## The density and volume per atom of crystals of two elements

The following table presents calculated values of the density and volume per atom for 8 crystals of two elements. The calculations were performed in VASP with PBE+rVV10.

```
crystal,structure,density (g/cm³),volume per atom (Å³)
BeTe,zinc blende,5.04,22.50
TiSi2,Fddd,4.09,14.08
BN,R3m,2.24,9.21
SiC,zinc blende,3.19,10.45
MoTe2,P6_3/mmc,7.67,25.33
GaAs,zinc blende,5.13,23.43
FeI2,CdI2 type,5.50,31.15
LaTe,rock salt,6.59,33.59
```

Crystals with a higher density tend to have a larger volume per atom as well, although the relation is not strict. The tendency does not hold for MoTe2 and FeI2. The density is 7.67 g/cm³ for MoTe2 and 5.50 g/cm³ for FeI2, but the volume per atom of MoTe2, 25.33 Å³, is smaller than the 31.15 Å³ of FeI2.

The density of a crystal is the mean atomic mass divided by the volume per atom. With the mass in u and the volume in Å³, multiplying this ratio by 1.6605 gives the density in g/cm³. The highest density in the table belongs to MoTe2, at 7.67 g/cm³, while the lowest is that of BN, at 2.24 g/cm³.